**Density, mean nearest-neighbour distance and minimum optical phonon frequency of crystals that contain titanium**

The following table collects the density, mean nearest-neighbour distance and minimum optical phonon frequency for 20 crystals that contain titanium. Every entry comes from a calculation with r2SCAN in the unnamed code.

```
crystal             density (g/cm³)  mean nearest-neighbour distance (Å)  min. optical phonon at Γ (cm⁻¹)
TiVSi4 (F222)                  4.43                                2.486                              194
TiReSi (P-62m)                10.17                                2.504                              147
TiTaAlRu (P4mm)                9.33                                2.699                              125
TiTaN2 (P-3m1)                10.36                                2.169                              190
TiZn2PbO6 (R3)                 7.13                                1.963                              102
TiPtSi (Pnma)                 10.17                                2.469                               75
ZrTiN2 (P4/mmm)                6.35                                2.213                              224
PbTiO3 (P4mm)                  7.60                                1.982                               99
TiSi2 (Fddd)                   4.12                                2.528                              196
TiWN (I4_1md)                 11.44                                2.092                              121
K2TiAs2 (Ibam)                 2.92                                2.827                               61
Ti3Ir (Pm-3n)                  8.95                                2.571                               98
HfTi2MoN4 (I-4m2)              8.67                                2.120                             -115
MgTiSe3 (R-3)                  4.62                                2.568                               66
TiO2 (C2/m)                    3.72                                1.851                              126
BaSrHfTiO6 (F-43m)             6.85                                2.160                              -51
TiNi2Pt (Heusler)             11.66                                2.554                              141
TiAl2Ag (I-4m2)                5.37                                2.761                              157
ZrTiS4 (P2/c)                  3.34                                2.402                              -27
ZrHfTi2O8 (Cmm2)               5.92                                1.976                               19
```

The highest minimum optical phonon frequency in the table belongs to ZrTiN2 (224 cm⁻¹). The lowest belongs to HfTi2MoN4 (-115 cm⁻¹). Comparing minimum optical phonon frequency with mean nearest-neighbour distance, we find no clear relation between the two in this table. PbTiO3 and Ti3Ir have almost equal minimum optical phonon frequency, 99 cm⁻¹ and 98 cm⁻¹. Their mean nearest-neighbour distance, however, is quite different, 1.982 Å for PbTiO3 and 2.571 Å for Ti3Ir.

Look at the signs in the phonon table. Any negative entry is how an imaginary frequency is written, and an imaginary frequency tells us the structure is not stable in this form.